### Crystals of space group R32 that contain bismuth: formation energy, lattice parameter c and volume per atom

This table lists the formation energy, lattice parameter c and volume per atom of 6 crystals of space group R32 that contain bismuth. We calculate all values with PET-OMat-S in UPET 0.3.1.

\begin{tabular}{lrrr}
\hline
crystal & formation energy (eV/atom) & c (Å) & volume per atom (Å³) \\
\hline
Au5Bi & 0.029 & 14.5216 & 19.888 \\
Ag2Au3Bi & 0.018 & 14.4861 & 19.929 \\
Ag3Au2Bi & 0.028 & 14.4775 & 19.971 \\
Ag5Bi & 0.065 & 14.6774 & 20.034 \\
In5Au6Bi & -0.211 & 16.9806 & 23.901 \\
InAu6Bi5 & -0.074 & 17.0238 & 25.858 \\
\hline
\end{tabular}

In most cases, a crystal whose volume per atom is larger also has a larger lattice parameter c. Compare Ag3Au2Bi with Au5Bi: Ag3Au2Bi has a larger volume per atom (19.971 Å³ against 19.888 Å³), and still its lattice parameter c is smaller (14.4775 Å against 14.5216 Å).